Calculated density and volume per atom of crystals of space group Pm

Here we collect calculated values of the density and volume per atom for 7 crystals of space group Pm. Every value comes from PBEsol calculations run in VASP.

```
crystal,density (g/cm³),volume per atom (Å³)
CoPd2PtSi4,8.7,13.808
Cu3AgSb4S8,5.2,20.606
Ni2PtSi2Ge,9.5,12.899
ScRh6Se2C2,9.2,13.879
ZrHfSi2,8.0,16.994
CoNi2Cu3Sn2,9.7,12.967
Si4GeC,3.4,16.210
```

For the volume per atom, the extremes are Cu3AgSb4S8 (20.606 Å³) and Ni2PtSi2Ge (12.899 Å³), the former being the largest and the latter the smallest. As a general trend, a crystal with a higher density tends to have a smaller volume per atom. One case running against this is Cu3AgSb4S8, whose density (5.2 g/cm³) exceeds that of Si4GeC (3.4 g/cm³) while its volume per atom (20.606 Å³) is larger than that of Si4GeC (16.210 Å³). The heavier atoms of Cu3AgSb4S8 account for its higher density compared with Si4GeC, despite its larger volume per atom. Density equals mean atomic mass over volume per atom, and the masses are 65.1 u and 32.8 u respectively.